Listed are 7 carbon interstitials in crystals that contain iridium with their density of states near the Fermi level and defect formation energy, all computed at the PBEsol level in VASP.

<table>
<tr><th>crystal</th><th>crystal structure</th><th>defect</th><th>DOS within 0.4 eV of the Fermi level (states/eV per atom)</th><th>defect formation energy (eV)</th></tr>
<tr><td>BaIr2B2</td><td>I4/mmm</td><td>C interstitial, cell of 26 atoms</td><td>0.33</td><td>0.422</td></tr>
<tr><td>Al9CuAgIr</td><td>P4mm</td><td>C interstitial, cell of 25 atoms</td><td>0.34</td><td>0.786</td></tr>
<tr><td>IrMo</td><td>R-3m</td><td>C interstitial, cell of 33 atoms</td><td>0.82</td><td>0.843</td></tr>
<tr><td>AlCuIr</td><td>Pmmm</td><td>C interstitial, cell of 25 atoms</td><td>0.32</td><td>1.450</td></tr>
<tr><td>Nb3Ir</td><td>Pm-3n</td><td>C interstitial, cell of 33 atoms</td><td>0.78</td><td>1.821</td></tr>
<tr><td>LaIr3</td><td>R-3m</td><td>C interstitial, cell of 37 atoms</td><td>0.84</td><td>2.004</td></tr>
<tr><td>Ir</td><td>fcc</td><td>C interstitial, cell of 28 atoms</td><td>0.90</td><td>2.826</td></tr>
</table>

- The density of states near the Fermi level ranges from 0.32 states/eV per atom for the C interstitial in AlCuIr to 0.90 states/eV per atom for the C interstitial in Ir.
- A higher defect formation energy tends to go with a higher density of states near the Fermi level.
- The C interstitial in AlCuIr and the C interstitial in Al9CuAgIr run against the tendency. The C interstitial in AlCuIr has the higher defect formation energy, 1.450 eV against 0.786 eV, yet the lower density of states near the Fermi level, 0.32 states/eV per atom against 0.34 states/eV per atom.

All defects are neutral. Their energies are for atoms exchanged with the pure elements.